**Work function and density of states near the Fermi level across sheets that contain selenium**

The table below lists the work function and density of states near the Fermi level of 12 sheets that contain selenium, calculated with r2SCAN in VASP. Before these calculations were made, the crystal structures had been relaxed with a different method, PBE+D3(BJ).

| crystal | form | work function (eV) | DOS within 0.2 eV of the Fermi level (states/eV per atom) |
|---|---|---|---|
| ZrHf2Te3Se3 | 2 layers | 4.97 | 0.113 |
| TiSnSe2S2 | single layer | 6.00 | 0.181 |
| TiSnSe4 | single layer | 5.78 | 0.184 |
| Hf2TiTe3Se3 | 2 layers | 4.96 | 0.196 |
| TaSbSe4 | single layer | 5.51 | 0.278 |
| Hf2TaSeS5 | single layer | 5.13 | 0.287 |
| ReMoSe4 | 2 layers | 4.33 | 0.415 |
| VSnSeS3 | 2 layers | 5.90 | 0.434 |
| VSe2 | single layer | 5.00 | 0.444 |
| NbWSe4 | single layer | 5.47 | 0.529 |
| TaPtSeS3 | single layer | 5.00 | 0.634 |
| NbSe2 | 2 layers | 5.72 | 0.831 |

Comparing the work function with the density of states near the Fermi level, we find no clear pattern connecting the two for these crystals. The 3 crystals that contain tin have a mean work function of 5.89 eV, while the remaining ones average 5.12 eV. Compare Hf2TiTe3Se3 with TaPtSeS3: their work function is almost the same, 4.96 eV against 5.00 eV, while their density of states near the Fermi level stands well apart, 0.196 states/eV per atom against 0.634 states/eV per atom. Of the crystals in the table, TiSnSe2S2 has the largest work function, 6.00 eV, and ReMoSe4 the smallest, 4.33 eV.